For 15 crystals that contain palladium, I calculated Fermi velocity and density of states near the Fermi level with PBE in Quantum ESPRESSO, and the table collects them.

```
crystal      structure  mean Fermi velocity (×10⁵ m/s)  DOS within 0.2 eV of the Fermi level (states/eV per atom)
InAuPdPt          Pmm2                           8.326                                                      0.287
PdIrSi2           Pmm2                           5.367                                                      0.310
NiPdSiGe          Pmm2                           6.106                                                      0.315
InCuPd            P3m1                           8.171                                                      0.370
Al2Pd     antifluorite                          10.630                                                      0.388
PdPtSbI           P3m1                           5.170                                                      0.412
PdBi              R-3m                           8.963                                                      0.458
PdSb         NiAs type                           7.704                                                      0.475
PdO2          fluorite                           3.935                                                      0.617
Ti2ZnPd           P4mm                           3.050                                                      0.678
FePdPt            Imm2                           4.202                                                      0.696
PdSe          wurtzite                           3.968                                                      0.920
Co3Pd            P-6m2                           2.897                                                      1.026
TiPd              Pmma                           2.825                                                      1.219
PdPt          I4_1/amd                           2.625                                                      2.003
```

The highest Fermi velocity in the table belongs to Al2Pd at 10.630 ×10⁵ m/s, and the lowest to PdPt at 2.625 ×10⁵ m/s. Crystals with a higher density of states near the Fermi level mostly have a lower Fermi velocity, though not in every case. Against the tendency, PdBi and PdIrSi2 stand the other way round in Fermi velocity: PdBi has the higher density of states near the Fermi level (0.458 states/eV per atom vs. 0.310 states/eV per atom), but a Fermi velocity of 8.963 ×10⁵ m/s, which is higher than 5.367 ×10⁵ m/s.